### Table of crystals that contain arsenic with band gaps

For 9 crystals that contain arsenic I calculated the band gaps with revPBE, using GPAW, and collected the results in the table below. Before these calculations, the structures had been relaxed with a different method, PBE. The mean atomic mass isn't a calculated result. It follows directly from the chemical formula. Keep in mind that revPBE tends to give band gaps below the measured values.

```json
[
  {"crystal": "AlB2AsP2", "structure": "P3m1", "band gap (eV)": 0.678, "mean atomic mass (u)": 31},
  {"crystal": "AlGa3Sb2As2", "structure": "P1", "band gap (eV)": 0.000, "mean atomic mass (u)": 79},
  {"crystal": "Al2GaIn3Sb4As2", "structure": "Cm", "band gap (eV)": 0.000, "mean atomic mass (u)": 92},
  {"crystal": "Al2In2SbAsP2", "structure": "Pm", "band gap (eV)": 0.403, "mean atomic mass (u)": 68},
  {"crystal": "Al4Sb3As", "structure": "P-4m2", "band gap (eV)": 0.943, "mean atomic mass (u)": 69},
  {"crystal": "B4SbAs2P", "structure": "P-42m", "band gap (eV)": 0.924, "mean atomic mass (u)": 43},
  {"crystal": "Ca4Cd4AsP3Cl4", "structure": "P-6m2", "band gap (eV)": 0.320, "mean atomic mass (u)": 57},
  {"crystal": "InBAs2", "structure": "P-4m2", "band gap (eV)": 0.000, "mean atomic mass (u)": 69},
  {"crystal": "In2SbAs", "structure": "R3m", "band gap (eV)": 0.000, "mean atomic mass (u)": 107}
]
```

On the whole, band gap and mean atomic mass move in opposite directions here. Where the band gap is larger, the mean atomic mass is usually lower. Al4Sb3As and Ca4Cd4AsP3Cl4 go against the trend. The band gap is larger for Al4Sb3As (0.943 eV versus 0.320 eV), but the mean atomic mass of Al4Sb3As (69 u) is higher than that of Ca4Cd4AsP3Cl4 (57 u).